**Maximum gap near the Fermi level and distance to the site's neighbours for a set of point defects in crystals that contain sulfur**

For 12 point defects in crystals that contain sulfur, the table gives maximum gap near the Fermi level and distance to the site's neighbours. The values come from PBEsol calculations run in VASP.

| crystal | crystal structure | defect | max. gap near the Fermi level (eV) | mean distance to neighbours (Å) |
|---|---|---|---|---|
| Cd2SeS | P3m1 | 11.1% I | 0.671 | 2.979 |
| In2SeS | – | 11.1% Sb, sheet | 1.184 | 2.829 |
| Cd2HgS3 | I-4m2 | Cl-doped, cell of 30 atoms | 0.409 | 2.761 |
| Cd3SeS2 | P3m1 | Cl-doped, cell of 24 atoms | 0.510 | 2.759 |
| CdS2 | Pa-3 | 6.25% Cl | 1.102 | 2.638 |
| MgS | NiAs type | Mn-doped, cell of 36 atoms | 1.272 | 2.577 |
| Mg3ZnTe2S2 | Cmm2 | Se-doped, cell of 32 atoms | 1.356 | 2.574 |
| Cd5SeS4 | Cm | In-doped, cell of 30 atoms | 0.783 | 2.572 |
| AlGaAg2S4 | I-4 | Cd-doped, cell of 40 atoms | 1.365 | 2.493 |
| AgPTeS | Cc | 12.5% As | 0.229 | 2.356 |
| Zn2GaCuS4 | I-42m | Si-doped, cell of 32 atoms | 1.142 | 2.293 |
| SrAgSF | P4/nmm | Lu-doped, cell of 32 atoms | 1.159 | 2.234 |

In this table, distance to the site's neighbours and maximum gap near the Fermi level show no clear relation. Close in distance to the site's neighbours, at 2.574 Å and 2.572 Å, the crystals Se-doped Mg3ZnTe2S2 and In-doped Cd5SeS4 are far apart in maximum gap near the Fermi level, at 1.356 eV and 0.783 eV.